Calculated Young's modulus, volume per atom and band gap for crystals of two elements

Listed are 15 crystals of two elements with their Young's modulus, volume per atom and band gap, as calculated in GPAW 26.7.0 with revPBE.

| crystal | structure | Young's modulus (GPa) | volume per atom (Å³) | band gap (eV) |
|---|---|---|---|---|
| InAs | zinc blende | 63 | 30.160 | 0.0 |
| TiCo | CsCl type | 178 | 13.578 | 0.0 |
| SiGe7 | P-43m | 103 | 23.934 | 0.0 |
| Mg2Pt | antifluorite | 66 | 21.099 | 0.0 |
| ScSb | rock salt | 87 | 25.961 | 0.0 |
| ScBi | rock salt | 75 | 27.974 | 0.0 |
| SiGe | wurtzite | 130 | 22.421 | 0.4 |
| Si3Ge | P-4m2 | 140 | 21.572 | 0.5 |
| PbSe | rock salt | 65 | 30.721 | 0.5 |
| PbS | rock salt | 72 | 27.704 | 0.6 |
| SiGe | zinc blende | 131 | 22.436 | 0.7 |
| ZnO | rock salt | 162 | 10.353 | 0.7 |
| AlSb | wurtzite | 71 | 30.644 | 1.0 |
| MgTe | wurtzite | 33 | 35.325 | 2.4 |
| AlN | zinc blende | 290 | 10.888 | 3.3 |

Where the Young's modulus was higher, the volume per atom was mostly smaller. Against this tendency, SiGe7 had a higher Young's modulus than Mg2Pt (103 GPa and 66 GPa) but a larger volume per atom (23.934 Å³ and 21.099 Å³). In Young's modulus, the table spanned 33 GPa (MgTe) to 290 GPa (AlN). Measured volumes are usually slightly smaller than those from revPBE, so the calculated densities are slightly too low.